Volume per atom, formation energy, band gap on the k-point mesh and maximum atomic spin moment of crystals of space group Cmce

I calculated the volume per atom, formation energy, band gap on the k-point mesh and maximum atomic spin moment of 10 crystals of space group Cmce with PBE+U in VASP 6.6.1, and the results are in the table below. Gaps under 0.1 eV are given as zero.

```
crystal,volume per atom (Å³),formation energy (eV/atom),gap on the k-point mesh (eV),max. spin moment of an atom (μB)
Ca2Tl2FeO6,14.5,-1.96,0.00,4.2
Gd2Cd3Bi4,29.4,-0.24,0.00,7.0
Gd2GaRu2,20.7,-0.39,0.00,6.9
KBaCoO3,17.9,-2.06,1.63,2.9
RbSrCrO3,17.5,-2.27,1.75,2.8
KSrCoO3,16.3,-2.08,1.75,2.9
Lu2FeO4,12.6,-3.15,1.81,3.7
Cs2CrO3,23.0,-1.96,1.92,1.9
La2FeO4,14.5,-3.13,2.51,3.7
Mg2V2CoO8,11.5,-2.49,2.52,2.7
```

Of all the crystals here, Gd2Cd3Bi4 has the largest volume per atom (29.4 Å³), while Mg2V2CoO8 has the smallest (11.5 Å³). On the whole, the volume per atom tends to be larger where the formation energy is higher. Ca2Tl2FeO6 and RbSrCrO3 go against this. The formation energy of Ca2Tl2FeO6 is higher (-1.96 eV/atom against -2.27 eV/atom), but its volume per atom is smaller than that of RbSrCrO3 (14.5 Å³ against 17.5 Å³).